Crystals of two elements and their calculated effective electron mass and band gap

For 7 crystals of two elements we calculated the effective electron mass and band gap with LDA in FLEUR, and the table collects the results. We took the structures as relaxed with r2SCAN and did not relax them again. The mean atomic mass is not a calculated result. It follows directly from the formula.

| crystal | structure | electron mass (mₑ) | mean atomic mass (u) | band gap (eV) |
|---|---|---|---|---|
| BaO | rock salt | 0.499 | 76.66 | 1.9 |
| AlP | wurtzite | 0.318 | 28.98 | 1.8 |
| SrS | rock salt | 0.409 | 59.84 | 2.3 |
| CrSi2 | P6_422 | 0.787 | 36.06 | 0.3 |
| RuP2 | Pnnm | 0.705 | 54.34 | 0.4 |
| CsI | CsCl type | 0.273 | 129.91 | 3.4 |
| TiO2 | fluorite | 0.766 | 26.62 | 1.0 |

The band gap and the effective electron mass mostly pull in opposite directions here. Where the band gap is larger, the effective electron mass is usually smaller. Not every pair fits. For BaO the band gap is 1.9 eV and for AlP it is 1.8 eV, so BaO is ahead there. Its effective electron mass, however, is larger: 0.499 mₑ for BaO, 0.318 mₑ for AlP. The effective electron mass is largest for CrSi2 (0.787 mₑ) and smallest for CsI (0.273 mₑ).